The table below lists shear modulus and mean nearest-neighbour distance for 9 crystals of three elements, all calculated with PET-MAD-S 1.6 in UPET.

| crystal | shear modulus (GPa) | mean nearest-neighbour distance (Å) |
|---|---|---|
| NaSiPb (P6_3/mmc) | 10.67 | 3.020 |
| TaReSi4 (C2/m) | 155.22 | 2.603 |
| K2ClF (P4/mmm) | 13.54 | 2.966 |
| Si9GeSn6 (R3m) | 32.25 | 2.459 |
| Ga3Sb2P (Imm2) | 35.96 | 2.467 |
| TaNb6C7 (R-3m) | 117.98 | 2.243 |
| Hf4AlGa (P4/mcc) | 56.06 | 2.780 |
| CdPbS2 (R-3m) | 25.35 | 2.806 |
| SnSiO4 (Cmmm) | 139.33 | 1.835 |

Of the crystals listed, TaReSi4 has the highest shear modulus, 155.22 GPa, and NaSiPb the lowest, 10.67 GPa. The shear modulus and the mean nearest-neighbour distance mostly move in opposite directions in this table. Against the trend, TaReSi4 combines a higher shear modulus than Si9GeSn6 (155.22 GPa versus 32.25 GPa) with a larger mean nearest-neighbour distance (2.603 Å versus 2.459 Å).